The table lists the effective electron mass and minimum direct gap of 11 crystals of three elements, as calculated with AM05 in SIESTA. The crystal structures were relaxed beforehand with PBEsol.

| crystal | structure | electron mass (mₑ) | minimum direct gap (eV) |
|---|---|---|---|
| LaLuO3 | P3m1 | 1.103 | 4.362 |
| YTaO4 | P2/c | 1.626 | 4.337 |
| YAuO2 | P6_3/mmc | 0.451 | 2.753 |
| Ti2N2O | Cmc2_1 | 0.900 | 2.163 |
| ScAuO2 | P6_3/mmc | 0.591 | 2.061 |
| VAlC2 | R3m | 0.677 | 1.464 |
| AlBiS3 | P2_1/m | 0.404 | 1.424 |
| ScNiSb | half-Heusler | 0.849 | 1.334 |
| GaInS3 | Cc | 0.220 | 1.331 |
| VTlC2 | R3m | 0.207 | 0.727 |
| W3MoO12 | P4 | 0.215 | 0.577 |

The effective electron mass is mostly larger where the minimum direct gap is larger. This tendency is not followed by YAuO2 and ScNiSb. Although YAuO2 has the larger minimum direct gap (2.753 eV against 1.334 eV), its effective electron mass is smaller (0.451 mₑ against 0.849 mₑ). The effective electron mass ranges from 0.207 mₑ for VTlC2 to 1.626 mₑ for YTaO4.